**Volume per atom and density of crystals of space group P-6m2**

Collected here are 9 crystals of space group P-6m2 together with their volume per atom and density, as calculated in UPET 0.3.1 with PET-OMAD-S. The mean atomic mass listed here follows from the formula and is not an outcome of the calculations.

```
crystal    volume per atom (Å³)  mean atomic mass (u)  density (g/cm³)
VW4N5                      9.78                    86           14.535
MgCdSe2                   25.76                    74            4.748
TiTaAlC                   13.82                    67            8.044
Y2GaP3                    20.55                    57            4.584
Sr2IBrCl2                 42.94                    75            2.919
Li2AsCl                   18.17                    31            2.838
Hf3TiN4                   10.86                    80           12.217
HfTaAlC                   15.08                   100           10.971
CrMo3C2N2                  9.54                    49            8.524
```

The density and the volume per atom largely run against each other: a higher density usually comes with a smaller volume per atom. Not every pair fits, however. Compared with Li2AsCl, MgCdSe2 has the higher density, 4.748 g/cm³ against 2.838 g/cm³, and still its volume per atom of 25.76 Å³ is larger than the 18.17 Å³ of Li2AsCl. Density is the mean atomic mass divided by the volume per atom, so a crystal with roomier atoms can still be denser if those atoms are heavy enough. This is the case for MgCdSe2, whose atoms average 74 u against 31 u for Li2AsCl. Of the crystals in the table, Sr2IBrCl2 has the largest volume per atom, at 42.94 Å³, while CrMo3C2N2 has the smallest, at 9.54 Å³. If we separate the 3 crystals that contain nitrogen from the rest, their mean volume per atom is 10.06 Å³, compared with 22.72 Å³ for the rest.